The following 10 crystals of space group P6/mmm that contain boron are listed with their longitudinal speed of sound, Young's modulus, elastic constant C33 and linear thermal expansion coefficient at 300 K, as calculated in VASP with PBEsol.

| crystal | longitudinal speed of sound (km/s) | Young's modulus (GPa) | C33 (GPa) | linear thermal expansion at 300 K (×10⁻⁶/K) |
|---|---|---|---|---|
| MgSc3B8 | 11.1 | 413.0 | 366.14 | 6.08 |
| LaRu3B2 | 6.2 | 271.8 | 374.16 | 8.37 |
| HfAl3B8 | 8.3 | 304.9 | 403.57 | 8.74 |
| YRu3B2 | 6.7 | 297.7 | 427.01 | 7.61 |
| Hf3AlB8 | 7.5 | 497.3 | 431.61 | 5.83 |
| ZrB2 | 9.6 | 550.5 | 453.67 | 4.67 |
| Hf3TaB8 | 7.2 | 566.5 | 457.04 | 5.04 |
| HfTa3B8 | 7.0 | 534.0 | 459.85 | 5.92 |
| TiB2 | 11.7 | 604.3 | 473.79 | 4.63 |
| HfB2 | 7.3 | 584.0 | 478.16 | 4.70 |

The elastic constant C33 of HfB2, 478.16 GPa, is the highest in the table. That of MgSc3B8, 366.14 GPa, is the lowest. Elastic constant C33 and Young's modulus tend to rise together: where elastic constant C33 is higher, Young's modulus is mostly higher. YRu3B2 and MgSc3B8 depart from this. The elastic constant C33 of YRu3B2 is higher (427.01 GPa against 366.14 GPa), but its Young's modulus is lower (297.7 GPa against 413.0 GPa). The series TiB2 473.79 GPa, ZrB2 453.67 GPa, HfB2 478.16 GPa replaces one element by the next below it in its group. The elastic constant C33 rises at some steps and falls at others.